### Results for films that contain sulfur: electron affinity, band gap and ionisation energy

This table covers 6 films that contain sulfur. Their electron affinity, band gap and ionisation energy come from r2SCAN calculations run in the unnamed code. Structures come from a prior relaxation with LDA.

\begin{tabular}{lrrrrr}
\hline
crystal & crystal structure & film & electron affinity (eV) & band gap (eV) & ionisation energy (eV) \\
\hline
Mg2CdHg2Te3S2(010) & Cm & 4.4 Å & 3.41 & 2.485 & 5.898 \\
MgSnTeS(11-20) & R3m & 14.2 Å & 3.45 & 1.193 & 4.640 \\
Y4Te4SeS(100) & Imm2 & 8.9 Å & 3.47 & 0.832 & 4.304 \\
In2S3(11-20) & R-3 & 6.5 Å & 4.39 & 2.162 & 6.550 \\
Zr2SN2(11-20) & P6\_3/mmc & 5.4 Å & 4.71 & 1.731 & 6.441 \\
Cu2SnS3(010) & Cc & 16.9 Å & 4.73 & 0.157 & 4.889 \\
\hline
\end{tabular}

Where the band gap is larger, the ionisation energy is usually higher too. Mg2CdHg2Te3S2(010) and In2S3(11-20) run against this tendency: Mg2CdHg2Te3S2(010) has the larger band gap (2.485 eV against 2.162 eV), yet its ionisation energy is lower, 5.898 eV against 6.550 eV.